For 8 crystals that contain oxygen, we calculated the band gaps with PBE, using PySCF, and collect the results here. Structural relaxation was done separately, with r2SCAN. Unlike the other columns, the mean atomic mass follows directly from the formula. The band gaps here come from PBE, which usually gives values smaller than measured ones.

```
crystal              mean atomic mass (u)  band gap (eV)
CaO (rock salt)                      28.0            4.0
Hf2TiO6 (P-3m1)                      55.6            1.9
BaSr2Sn3O6 (C2)                      63.7            0.2
KLiTaNbO6 (R3)                       41.6            2.8
ZrHf2O6 (P-3m1)                      60.5            3.6
Ba2SnPbO6 (Fm-3m)                    69.7            0.0
BaO2 (I4/mmm)                        56.4            2.2
ZrTi2Pb3O9 (P4/mmm)                  63.5            1.5
```

On the whole, entries whose mean atomic mass is higher show a smaller band gap. ZrHf2O6 runs against this trend: its mean atomic mass is higher than that of Hf2TiO6 (60.5 u against 55.6 u), yet its band gap, at 3.6 eV, is larger than the 1.9 eV of Hf2TiO6.